Table of point defects in crystals that contain zirconium with computed maximum shift of a host atom, density of states near the Fermi level and defect formation energy

The table below lists maximum shift of a host atom, density of states near the Fermi level and defect formation energy for 13 point defects in crystals that contain zirconium, all calculated with PBE in Quantum ESPRESSO.

```
crystal    crystal structure                                                             defect  max. shift of a host atom (Å)  DOS within 0.4 eV of the Fermi level (states/eV per atom)  defect formation energy (eV)
ScZr                    P3m1                  Zr-on-Sc antisite (site 3 of 5), cell of 40 atoms                           0.02                                                      1.369                         -0.08
ZrHf3N4                Pm-3m                                       Zr vacancy, cell of 31 atoms                           0.05                                                      0.307                          2.28
ZrMoSi                  Fmmm                                       Zr vacancy, cell of 23 atoms                           1.30                                                      0.710                          1.76
ZrHf2TiN4               Pmm2                          N vacancy (site 1 of 4), cell of 31 atoms                           0.06                                                      0.379                          3.35
ZrOs2               P6_3/mmc                         Os vacancy (6-fold site), cell of 35 atoms                           0.05                                                      0.920                          2.88
Zr4H7O                 P-43m                                  Zr interstitial, cell of 25 atoms                           0.96                                                      0.248                          6.44
ZrHfW4                 F-43m                                Zr-on-Hf antisite, cell of 24 atoms                           0.00                                                      0.483                          0.07
Zr4HfN5                 C2/m                         Zr vacancy (site 1 of 2), cell of 29 atoms                           0.12                                                      0.258                          2.39
ZrTaC2                P4/mmm                                       Ta vacancy, cell of 31 atoms                           0.15                                                      0.236                          5.67
Zr4Hf3Sn                Pmm2  Hf-on-Zr antisite (next to 5 Hf, 1 Sn and 6 Zr), cell of 32 atoms                           0.02                                                      1.036                          0.02
ZrN                rock salt                                   O interstitial, cell of 33 atoms                           0.29                                                      0.331                         -0.13
ZrTiN2                  Pmmn                                       Ti vacancy, cell of 31 atoms                           0.10                                                      0.387                          3.20
ZrHfC2                  R-3m                                  Hf interstitial, cell of 29 atoms                           0.45                                                      0.243                         10.15
```

Looking at the defect formation energy, the Hf interstitial in ZrHfC2 sits at the top with 10.15 eV, while the O interstitial in ZrN is at the bottom with -0.13 eV. The defect formation energy and the density of states near the Fermi level tend to move in opposite directions: where the defect formation energy is higher, the density of states near the Fermi level is mostly lower. The tendency does not hold for the Os vacancy in ZrOs2 compared with the O interstitial in ZrN. Although the defect formation energy of the Os vacancy in ZrOs2 is higher, at 2.88 eV against -0.13 eV, its density of states near the Fermi level of 0.920 states/eV per atom is higher than the 0.331 states/eV per atom of the O interstitial in ZrN. A note on conventions: the defects are neutral, and atoms are exchanged with the pure elements.